This table collects our SevenNet-0+D3(BJ) results for the shear modulus, volume per atom and transverse speed of sound of 9 crystals of four elements. We run all calculations in SevenNet 0.13.0. These calculations leave open whether every crystal here can be made. Some of them exist only on paper.

| crystal | structure | shear modulus (GPa) | volume per atom (Å³) | transverse speed of sound (km/s) |
|---|---|---|---|---|
| YScInN3 | Cmcm | 87 | 12.931 | 3.74 |
| Zr2HfSiO8 | Immm | 82 | 11.620 | 3.65 |
| In2SiGeO7 | Imma | 82 | 10.264 | 3.54 |
| Cd4Si3GeN8 | P1 | 74 | 12.257 | 3.48 |
| SiGe3N4O2 | P1 | 60 | 13.325 | 3.78 |
| Ga3AsP2O12 | C2 | 25 | 13.269 | 2.59 |
| Y2InCu3O6 | C2/m | 18 | 14.912 | 1.83 |
| RbK3Ni2O4 | Amm2 | 14 | 20.466 | 2.10 |
| Sc2ZnSe2S2 | Cmm2 | 12 | 25.675 | 1.83 |

The transverse speed of sound tends to rise with the shear modulus: where the shear modulus is higher, the transverse speed of sound is mostly higher too. In2SiGeO7 and SiGe3N4O2 go against this tendency. The shear modulus of In2SiGeO7 is higher (82 GPa against 60 GPa), yet its transverse speed of sound is lower (3.54 km/s against 3.78 km/s). Among the crystals that contain silicon, 4 in all, the mean transverse speed of sound is 3.61 km/s. For the rest it is 2.42 km/s.